In this exercise we look at 13 crystals of space group R-3 that contain oxygen. Their effective electron mass, mean nearest-neighbour distance and minimum direct gap were calculated with r2SCAN, using VASP, and are listed in the table.

```
crystal    electron mass (mₑ)  mean nearest-neighbour distance (Å)  minimum direct gap (eV)
AgSbO3                   0.25                               2.0715                    0.586
TiRuO3                   1.08                               1.9920                    0.737
In2O3                    0.21                               2.1243                    1.798
Ba2TaBiO6                0.51                               2.1788                    2.932
Lu4Ti3O12                1.45                               1.9942                    3.126
Ba2SrWO6                 0.85                               2.1385                    3.435
Mg6WSO12                 3.54                               1.8575                    3.445
AlInO3                   0.30                               1.9345                    3.537
SnPbB2O6                 0.52                               1.5657                    4.584
La2AlInO6                0.94                               2.0332                    5.036
ScAlO3                   2.62                               1.9193                    5.089
CsAlC2O6                 0.74                               1.5238                    5.457
CaMgC2O6                 1.84                               1.4778                    6.163
```

At the top of the range of mean nearest-neighbour distance is Ba2TaBiO6 with 2.1788 Å. At the bottom is CaMgC2O6 with 1.4778 Å. On the whole, the mean nearest-neighbour distance is smaller where the minimum direct gap is larger.

Against this tendency, Ba2SrWO6 has a larger minimum direct gap than TiRuO3 (3.435 eV against 0.737 eV) and still a larger mean nearest-neighbour distance (2.1385 Å against 1.9920 Å). Another case to look at is Ba2TaBiO6 compared with AgSbO3. Although Ba2TaBiO6 has the larger minimum direct gap of the two, at 2.932 eV against 0.586 eV, its mean nearest-neighbour distance is larger: 2.1788 Å for Ba2TaBiO6, 2.0715 Å for AgSbO3. Calculations of this kind do not show whether all of these crystals can be made, and some of them exist only on paper.